# Formation energy, density and volume per atom of crystals of space group Cmcm

This entry covers 14 crystals of space group Cmcm. Their formation energy, density and volume per atom were calculated with PET-MAD-S 1.6, using UPET 0.3.1. Mean atomic masses are taken from the formulas.

| crystal | formation energy (eV/atom) | density (g/cm³) | mean atomic mass (u) | volume per atom (Å³) |
|---|---|---|---|---|
| SrTlI3 | -1.6395 | 5.154 | 134.5 | 43.348 |
| CaSn | -0.7636 | 4.341 | 79.4 | 30.367 |
| AlCl3 | -1.6343 | 2.324 | 33.3 | 23.820 |
| ScGe | -0.9008 | 5.110 | 58.8 | 19.106 |
| ScCu | -0.2694 | 5.077 | 54.3 | 17.744 |
| ZrSi | -0.9915 | 5.599 | 59.7 | 17.693 |
| ZrCu | -0.1429 | 7.330 | 77.4 | 17.531 |
| Ta3Ru | -0.2157 | 15.988 | 161.0 | 16.719 |
| Hf3AlN | -1.0419 | 11.531 | 115.3 | 16.603 |
| TiGe2 | -0.4071 | 6.705 | 64.4 | 15.943 |
| GaIn2N3 | -0.1187 | 7.011 | 56.9 | 13.477 |
| AlWB | -0.3377 | 10.679 | 73.9 | 11.487 |
| TaB | -0.8893 | 14.180 | 95.9 | 11.227 |
| WB | -0.3955 | 15.616 | 97.3 | 10.349 |

Of all entries, SrTlI3 shows the largest volume per atom (43.348 Å³). The smallest volume per atom belongs to WB (10.349 Å³). Crystals with a higher density mostly have a smaller volume per atom. The tendency has exceptions. Compare Ta3Ru with AlWB. The density of Ta3Ru is higher, at 15.988 g/cm³ versus 10.679 g/cm³. Its volume per atom, at 16.719 Å³ versus 11.487 Å³, is larger all the same. Ta3Ru is the denser of the two, even with the larger volume per atom. On average its atoms weigh 161.0 u, while those of AlWB weigh 73.9 u. As density is mean atomic mass divided by volume per atom, the mass difference decides it. SrTlI3 too goes against the tendency when set beside AlCl3. It has the higher density of the two, 5.154 g/cm³ compared with 2.324 g/cm³ for AlCl3. Its volume per atom, 43.348 Å³, is larger than the 23.820 Å³ found for AlCl3. SrTlI3 has the larger volume per atom, yet it is denser than AlCl3. Its atoms are heavier on average, 134.5 u against 33.3 u. Density is mean atomic mass over volume per atom, so this accounts for the difference. The density hardly separates SrTlI3 (5.154 g/cm³) from ScGe (5.110 g/cm³). The volume per atom does, with 43.348 Å³ against 19.106 Å³. The 3 crystals that contain boron have a mean volume per atom of 11.021 Å³. The others have a mean of 21.123 Å³.